Computed shear modulus, volume per atom and Poisson's ratio for crystals that contain selenium

We calculated the shear modulus, volume per atom and Poisson's ratio of 10 crystals that contain selenium with PET-OMat-S, using UPET 0.3.1, and list them in the following table.

```
crystal	structure	shear modulus (GPa)	volume per atom (Å³)	Poisson's ratio
ScAgSeS	Cc	8.54	26.260	0.420
InAgSe2	P3m1	11.73	29.292	0.371
HfCoCu2Se4	I-42m	13.55	22.901	0.404
MgCuAgSiSe4	I-4	19.37	24.052	0.341
Sn7TeSe6	C2/m	21.39	28.466	0.287
Mg2AlCuSe4	I-42m	22.06	24.456	0.320
NbCu3Se3S	R3m	22.88	22.545	0.237
MgZn3Se4	Cm	23.10	24.463	0.308
MgZn3Se4	P3m1	23.48	24.445	0.304
Be3HgSeS3	P3m1	37.35	17.602	0.278
```

Values of Poisson's ratio range from 0.237 for NbCu3Se3S to 0.420 for ScAgSeS. A higher Poisson's ratio mostly goes with a lower shear modulus, though not in every case. MgZn3Se4 (Cm) runs against this trend: its Poisson's ratio is higher than that of Sn7TeSe6 (0.308 against 0.287), yet its shear modulus is higher (23.10 GPa against 21.39 GPa). The comparison of MgZn3Se4 (P3m1) with NbCu3Se3S also runs against the tendency. MgZn3Se4 (P3m1) has a higher Poisson's ratio, 0.304 compared with 0.237, while its shear modulus, 23.48 GPa, is higher than that of NbCu3Se3S, 22.88 GPa.